Surface energy, mean nearest-neighbour distance and band gap calculated for films with (100) faces

For 8 films with (100) faces we calculated the surface energy, mean nearest-neighbour distance and band gap with r2SCAN, using the unnamed plane-wave code. The results are collected in the table below.

| crystal | crystal structure | film | surface energy (J/m²) | mean nearest-neighbour distance (Å) | band gap (eV) |
|---|---|---|---|---|---|
| VSbO4(100) | I-4m2 | 3.9 Å | 0.026 | 1.794 | 2.67 |
| KNi2Se2(100) | I4/mmm | 7.7 Å | 0.402 | 2.505 | 0.00 |
| Ba2HfSe4(100) | I4/mmm | 12.8 Å | 0.443 | 2.783 | 0.99 |
| SnSiO4(100) | P-42_1m | 4.5 Å | 0.538 | 1.681 | 3.42 |
| Li2GeO3(100) | Cmc2_1 | 4.8 Å | 0.674 | 1.783 | 4.44 |
| CeO2(100) | I4_1/amd | 8.5 Å | 0.734 | 2.149 | 1.98 |
| LaAgSO(100) | P4/nmm | 16.4 Å | 0.967 | 2.467 | 1.43 |
| Si2GeSnC2(100) | I-4m2 | 5.2 Å | 1.556 | 2.014 | 0.00 |

Crystals that contain oxygen, of which there are 5, show a mean band gap of 2.79 eV, against 0.33 eV for the rest of the table. Broadly speaking, the band gap and the mean nearest-neighbour distance move in opposite directions: where the former is larger, the latter is usually smaller. LaAgSO(100) and Si2GeSnC2(100) depart from this pattern: with 1.43 eV against 0.00 eV, LaAgSO(100) has the larger band gap, yet its mean nearest-neighbour distance of 2.467 Å is larger than the 2.014 Å found for Si2GeSnC2(100).